**Table of distance to the site's neighbours and change in volume per atom for titanium-doped crystals**

For 8 titanium-doped crystals, the distance to the site's neighbours and change in volume per atom were calculated with PET-OMat-S+D3(BJ), using UPET, and are given below.

```
crystal      crystal structure                      defect  mean distance to neighbours (Å)  change in volume (%)
NaLiTa2O6                   R3  Ti-doped, cell of 40 atoms                             1.99                 −0.54
YAl2BiO6                   R32  Ti-doped, cell of 40 atoms                             2.03                 −0.61
TaNbO5                      P1  Ti-doped, cell of 42 atoms                             1.92                 −0.66
CaF2                  fluorite  Ti-doped, cell of 48 atoms                             2.27                 −1.21
NbInO4                    P2/c  Ti-doped, cell of 24 atoms                             2.01                 −1.35
HfSe2                CdI2 type  Ti-doped, cell of 27 atoms                             2.59                 −1.47
BiSb3Te3Se3                R3m  Ti-doped, cell of 30 atoms                             2.72                 −1.51
KLiNb2O6                    R3  Ti-doped, cell of 30 atoms                             1.85                 −3.47
```

No crystal in the table had a change in volume per atom above that of Ti-doped NaLiTa2O6, which was −0.54 %, or below that of Ti-doped KLiNb2O6, which was −3.47 %. The distance to the site's neighbours and the change in volume per atom appeared unrelated across the table.